**A table of point defects in crystals that contain oxygen and their maximum atomic spin moment, change in volume per atom and maximum gap near the Fermi level**

VASP was used to compute the maximum atomic spin moment, change in volume per atom and maximum gap near the Fermi level of 7 point defects in crystals that contain oxygen with PBEsol. The table collects the results.

```
crystal    crystal structure                      defect  max. spin moment of an atom (μB)  change in volume (%)  max. gap near the Fermi level (eV)
CaIn2O4               spinel  Ag-doped, cell of 28 atoms                               0.3                 -0.53                                1.21
ZrHf3O8                 Pmm2  Ta-doped, cell of 24 atoms                               0.6                 -0.30                                3.94
InGaZnO4                 R3m                     6.25% N                               0.4                  0.32                                0.91
Li3NbO4                I-43m   N-doped, cell of 32 atoms                               0.4                  0.69                                2.80
AlGaO3                   R-3                     8.33% N                               0.5                  1.17                                2.70
ZrHfSi2O8                I-4  Cl-doped, cell of 24 atoms                               0.5                  5.20                                3.89
LiVO3                    R-3                      25% Pb                               0.4                 13.96                                1.82
```

The maximum atomic spin moment and the change in volume per atom show no clear link in this table. At the top for change in volume per atom stands LiVO3 with 25% Pb, with 13.96 %. At the bottom stands Ag-doped CaIn2O4, with -0.53 %.